Listed are 16 crystals of four elements with their elastic constant C11 and shear modulus, each calculated with PBEsol in the unnamed plane-wave code.

```
crystal             C11 (GPa)  shear modulus (GPa)
Cu2HgSiSe4 (I-42m)         92                 25.1
AlGaBiP (P3m1)             93                 25.6
Zn3HgSe2S2 (P3m1)          99                 25.4
Ga2CuPSe2 (I-4m2)         131                 36.0
Ba2AlOsS6 (Fm-3m)         135                 35.0
CdPtTeSe (P4/mmm)         155                 33.0
LiScNCl (R3m)             192                 40.0
AlGaCO (P3m1)             286                 58.3
YSc2AlN4 (I4/mmm)         355                140.6
TaIrWMo (F-43m)           365                 90.1
HfTi2N2O (I4mm)           458                132.8
Zr2TiNbN4 (P-6m2)         518                153.3
ZrTi2NbN4 (P4/mmm)        527                175.5
HfNbMo2N4 (P3m1)          565                147.6
Ta2W2CN3 (P3m1)           680                231.0
HfTaNb2C4 (I-4m2)         704                223.4
```

As a tendency, crystals whose elastic constant C11 is higher also have a higher shear modulus. The tendency does not hold for CdPtTeSe and Ga2CuPSe2: the elastic constant C11 of CdPtTeSe is higher (155 GPa against 131 GPa), but its shear modulus, 33.0 GPa, is lower than that of Ga2CuPSe2, 36.0 GPa. At the extremes of elastic constant C11 stand HfTaNb2C4 with 704 GPa and Cu2HgSiSe4 with 92 GPa.